In the unnamed code, with r2SCAN+D3(BJ)-ATM, the density and lattice parameter a were calculated for 8 crystals with the zinc-blende structure, and the table reports the results. Unlike the other columns, the mean atomic mass comes from the formula rather than from the calculations.

| crystal | density (g/cm³) | a (Å) | mean atomic mass (u) |
|---|---|---|---|
| InSb | 5.653 | 6.526 | 118 |
| InAs | 5.594 | 6.085 | 95 |
| InP | 4.750 | 5.885 | 73 |
| GaS | 3.463 | 5.801 | 51 |
| BSb | 6.153 | 5.231 | 66 |
| BAs | 5.250 | 4.769 | 43 |
| BP | 2.999 | 4.523 | 21 |
| BN | 3.520 | 3.604 | 12 |

Taken over the whole table, a higher mean atomic mass is mostly found together with a larger lattice parameter a. Compare GaS and BSb. Although the lattice parameter a of GaS is larger (5.801 Å against 5.231 Å), its mean atomic mass (51 u) is lower than the 66 u of BSb. Down one group of the periodic table, the series BN 3.604 Å, BP 4.523 Å, BAs 4.769 Å, BSb 5.231 Å shows a lattice parameter a that increases at each step.